Results for crystals with the bcc structure: density of states near the Fermi level, mean nearest-neighbour distance and Fermi velocity

Below are the density of states near the Fermi level, mean nearest-neighbour distance and Fermi velocity of 9 crystals with the bcc structure. They were calculated with GPAW, using PW91.

```
crystal  DOS within 0.2 eV of the Fermi level (states/eV per atom)  mean nearest-neighbour distance (Å)  mean Fermi velocity (×10⁵ m/s)
Ta                                                             1.4                               2.8728                           5.852
Nb                                                             1.5                               2.8596                           5.517
Ag                                                             0.3                               2.8552                          13.712
W                                                              0.5                               2.7564                           8.028
Mo                                                             0.6                               2.7366                           7.708
Ru                                                             2.1                               2.6433                           3.567
V                                                              1.8                               2.5976                           3.854
Fe                                                             1.0                               2.4602                           3.990
Ni                                                             1.6                               2.4245                           2.716
```

The calculated density of states near the Fermi level was highest for Ru (2.1 states/eV per atom) and lowest for Ag (0.3 states/eV per atom). As a tendency, the density of states near the Fermi level was lower for crystals with a higher Fermi velocity. Ta and Fe did not follow this tendency. Ta had the higher Fermi velocity of the two (5.852 ×10⁵ m/s against 3.990 ×10⁵ m/s), but its density of states near the Fermi level of 1.4 states/eV per atom was higher than the 1.0 states/eV per atom of Fe.